Electron affinity and band gap for a set of films that contain sulfur

The table below gives the calculated electron affinity and band gap of 10 films that contain sulfur, obtained with PW91 in SIESTA. Relaxation of the structures had been done with PBEsol ahead of these runs.

| crystal | crystal structure | film | electron affinity (eV) | band gap (eV) |
|---|---|---|---|---|
| Sn2SeS3(110) | Imm2 | 15.7 Å | 5.2 | 0.515 |
| Cu2GeS3(010) | Cc | 16.7 Å | 4.6 | 0.540 |
| AlGaS3(010) | C2/m | 7.2 Å | 4.1 | 1.089 |
| Pb5Te2Se2S(11-20) | R3m | 6.6 Å | 3.9 | 0.565 |
| Cd5SeS4(11-20) | R3m | 6.2 Å | 3.8 | 1.936 |
| MgZnCd2S4(11-20) | P3m1 | 6.0 Å | 3.5 | 2.620 |
| K3SbS4(001) | I-43m | 15.3 Å | 3.3 | 2.185 |
| Li3PS4(100) | I-42m | 13.9 Å | 3.3 | 2.177 |
| Mg3HgTe3S(11-20) | P3m1 | 6.7 Å | 3.2 | 2.213 |
| Pb5Se4S(110) | I4/mmm | 6.1 Å | 3.1 | 1.332 |

At the top end, MgZnCd2S4(11-20) reaches a band gap of 2.620 eV, and at the bottom end Sn2SeS3(110) has 0.515 eV. The electron affinity generally runs against the band gap: where one is larger, the other is usually smaller. One exception is MgZnCd2S4(11-20), whose band gap of 2.620 eV is larger than the 1.332 eV of Pb5Se4S(110), whilst its electron affinity, 3.5 eV, is larger than 3.1 eV. Splitting the table, the 4 crystals that contain selenium give a mean band gap of 1.087 eV, the remainder 1.804 eV.